# Point defects in crystals that contain oxygen compared by maximum atomic spin moment and gap between filled and empty levels

We start from 8 point defects in crystals that contain oxygen. For each of them the table gives the maximum atomic spin moment and gap between filled and empty levels, calculated at the HSE03 level with the unnamed plane-wave code. The structures used here were not relaxed with the same method: they had been relaxed with r2SCAN beforehand.

```
crystal,crystal structure,defect,max. spin moment of an atom (μB),gap between filled and empty levels (eV)
Mg2ZnCdO4,P4/mmm,"F interstitial, cell of 33 atoms",0.159,0.000
LuAsO4,I4_1/amd,"Lu vacancy, cell of 47 atoms",0.309,0.179
Zr2HfTiO8,C222,"Sb-doped, cell of 36 atoms",0.189,0.645
CaZnC2O6,R-3,"B-doped, cell of 40 atoms",0.203,0.799
Sc2AlGaO6,Cm,"N-doped, cell of 40 atoms",0.562,2.062
Li4Co3OF8,Cm,"Fe-doped, cell of 48 atoms",3.438,2.281
Zr3Hf3N4O6,Cm,11.1% V,0.838,2.646
CsBe2BO3F2,R32,"N-doped, cell of 36 atoms",0.423,3.390
```

In most cases, the crystal with the larger maximum atomic spin moment also has the larger gap between filled and empty levels. Compare Fe-doped Li4Co3OF8 with N-doped CsBe2BO3F2. Although Fe-doped Li4Co3OF8 has the larger maximum atomic spin moment of the two (3.438 μB against 0.423 μB), its gap between filled and empty levels of 2.281 eV is smaller than the 3.390 eV of N-doped CsBe2BO3F2. Of the crystals in the table, N-doped CsBe2BO3F2 has the largest gap between filled and empty levels, 3.390 eV, and the F interstitial in Mg2ZnCdO4 has the smallest, 0.000 eV.